We calculated the work function and surface energy of 8 films with (100) faces. The method was PBE, and the program was Quantum ESPRESSO. The results are in the table.

<table>
<tr><th>crystal</th><th>crystal structure</th><th>film</th><th>work function (eV)</th><th>surface energy (J/m²)</th></tr>
<tr><td>W2Mo(100)</td><td>C2/m</td><td>4.8 Å</td><td>4.12</td><td>3.814</td></tr>
<tr><td>Sc3In2N5(100)</td><td>C2/m</td><td>4.7 Å</td><td>4.97</td><td>2.099</td></tr>
<tr><td>Sn(100)</td><td>I4_1/amd</td><td>17.8 Å</td><td>4.03</td><td>0.378</td></tr>
<tr><td>CrFeBP(100)</td><td>Pmn2_1</td><td>6.8 Å</td><td>4.70</td><td>1.714</td></tr>
<tr><td>WMoSi2Ge2(100)</td><td>C2/m</td><td>12.1 Å</td><td>4.47</td><td>1.843</td></tr>
<tr><td>Ni2WMo2(100)</td><td>C2/m</td><td>7.9 Å</td><td>4.31</td><td>2.757</td></tr>
<tr><td>TaVN2(100)</td><td>Imm2</td><td>8.6 Å</td><td>4.27</td><td>3.064</td></tr>
<tr><td>RuSe2(100)</td><td>Pnnm</td><td>4.9 Å</td><td>4.83</td><td>1.554</td></tr>
</table>

Sc3In2N5(100) had the largest work function in the table, 4.97 eV. Sn(100) had the smallest, 4.03 eV. We looked for a link between surface energy and work function. The table showed none that was clear.